Defect formation energy and density of states near the Fermi level for a set of point defects in crystals that contain molybdenum

The following table contains the defect formation energy and density of states near the Fermi level of 15 point defects in crystals that contain molybdenum. All values are calculated, using PBE+D3(BJ) in VASP 6.6.1.

\begin{tabular}{lrrrr}
\hline
crystal & crystal structure & defect & defect formation energy (eV) & DOS within 0.4 eV of the Fermi level (states/eV per atom) \\
\hline
TiMo3S8 & P-6m2 & Mo vacancy (site 1 of 2), cell of 35 atoms & 6.97 & 0.37 \\
TaW2MoS8 & P3m1 & W vacancy (site 2 of 2), cell of 35 atoms & 6.01 & 0.22 \\
TaMoSe2S2 & P-6m2 & Ta vacancy, cell of 23 atoms & 5.68 & 0.39 \\
VWMo2Se8 & P-6m2 & Mo vacancy, cell of 35 atoms & 5.46 & 0.44 \\
TaMoSe4 & P-6m2 & Mo vacancy, −0.75\% biaxial strain in the (0001) plane, cell of 23 atoms & 5.27 & 0.70 \\
TiReMo2S8 & Pmm2 & S-on-Mo antisite (site 2 of 2), cell of 24 atoms & 4.31 & 0.39 \\
TiMo3Te4S4 & P3m1 & Mo vacancy (next to 3 S and 3 Te), cell of 35 atoms & 3.92 & 0.55 \\
VMoSe2S2 & P3m1 & S vacancy (next to 3 Mo), cell of 23 atoms & 3.50 & 0.36 \\
TaMo3Se2S6 & Imm2 & Se vacancy, cell of 23 atoms & 2.99 & 0.31 \\
NbMo3Se3S5 & P3m1 & Se vacancy (site 1 of 3), cell of 35 atoms & 2.97 & 0.25 \\
NbWMo2S8 & P3m1 & S vacancy (site 4 of 8), cell of 35 atoms & 2.84 & 0.21 \\
NbMoSe3S & P3m1 & Se vacancy (site 1 of 3), cell of 23 atoms & 2.51 & 0.29 \\
VMoS4 & P-6m2 & S vacancy (next to 3 V), cell of 23 atoms & 2.03 & 0.24 \\
ReMoS4 & Pmma & Re-on-Mo antisite, cell of 24 atoms & 1.57 & 0.41 \\
NbMoSe2S2 & P-6m2 & Se-on-S antisite, cell of 24 atoms & 0.37 & 0.40 \\
\hline
\end{tabular}

For these crystals, knowing the density of states near the Fermi level gives little indication of the defect formation energy. The density of states near the Fermi level ranges from 0.21 states/eV per atom for the S vacancy in NbWMo2S8 to 0.70 states/eV per atom for the Mo vacancy in TaMoSe4. The defects are neutral, and their energies refer to atoms exchanged with the pure elements.